Listed below are 12 crystals that contain antimony with their estimated Vickers hardness and Poisson's ratio, calculated in UPET at the PET-MAD-S 1.6 level.

```
crystal               estimated Vickers hardness (GPa)  Poisson's ratio
GaIn3Sb3P (R3m)                                      4            0.290
Ga3In2Sb5 (Imm2)                                     4            0.265
In5SbAs2P2 (I-4m2)                                   4            0.305
Al3Ga2In5Sb6As4 (Pm)                                 4            0.283
Al3Sb2As (Imm2)                                      5            0.260
Al8Sb4AsP3 (I-4m2)                                   5            0.263
Ga2In2SbP3 (Fmm2)                                    5            0.266
Ga6Sb3AsP2 (Pm)                                      6            0.243
Ga5Sb2As2P (Imm2)                                    6            0.236
Al2GaSbP2 (P3m1)                                     6            0.264
AlGa2SbP2 (Cm)                                       6            0.252
Ga7Sb3P4 (Cm)                                        6            0.234
```

The estimated Vickers hardness and the Poisson's ratio tend to move in opposite directions: where the estimated Vickers hardness is higher, the Poisson's ratio is mostly lower. The tendency does not hold for Al2GaSbP2 compared with Al3Sb2As. Although the estimated Vickers hardness of Al2GaSbP2 is higher, at 6 GPa against 5 GPa, its Poisson's ratio of 0.264 is higher than the 0.260 of Al3Sb2As.